For 21 point defects in crystals that contain silicon, the change in volume per atom and distance to the site's neighbours given here were calculated with LDA, using VASP 6.6.1.

```
crystal	crystal structure	defect	change in volume (%)	mean distance to neighbours (Å)
SiGeN2O	Cc	16.7% Al	1.205	1.81
HfSi2N4	Pm	12.5% Ga	1.332	1.89
Si4SnC5	R3m	B-doped, cell of 40 atoms	0.600	1.95
Si3SnO8	Cmmm	B-doped, cell of 24 atoms	1.629	1.96
HfSiC2	R3m	N-doped, cell of 28 atoms	-0.729	2.02
SiGeSn2O8	C2/m	Bi-doped, cell of 36 atoms	2.385	2.15
Si2Ge2SnC	P3m1	Ga-doped, cell of 24 atoms	-2.228	2.16
Li2Si2O5	Ccc2	Cl-doped, cell of 36 atoms	4.294	2.22
HfSiO4	I4_1/amd	Bi-doped, cell of 36 atoms	2.389	2.27
NiSi2	fluorite	Mn-doped, cell of 24 atoms	-1.069	2.27
CoSi2	fluorite	Ni-doped, cell of 24 atoms	0.243	2.32
MnCo2Si	Heusler	6.25% Fe	-0.177	2.38
SiGe9	R3m	3.7% P	-0.049	2.39
Zr2SiGeO8	I-4	La-doped, cell of 24 atoms	5.473	2.40
SiGe4Sn3	P-43m	Al-doped, cell of 32 atoms	-1.240	2.46
SiGe3	P-4m2	As-doped, cell of 32 atoms	1.185	2.50
Si5Ge7	Cm	10% In	2.075	2.55
CoNiSi4	R-3m	25% As	6.511	2.59
Si2Ge2Sn	R3m	As-doped, cell of 30 atoms	0.893	2.59
Si5Sn3	R3m	Sb-doped, +1.6% biaxial strain in the (0001) plane, cell of 32 atoms	0.272	2.67
Ta3VSi4	Pmm2	8.33% W	-0.509	2.76
```

Among these crystals, Ta3VSi4 with 8.33% W has the largest distance to the site's neighbours, at 2.76 Å, and SiGeN2O with 16.7% Al the smallest, at 1.81 Å. For the crystals listed, the change in volume per atom and the distance to the site's neighbours appear to be unrelated in any clear way.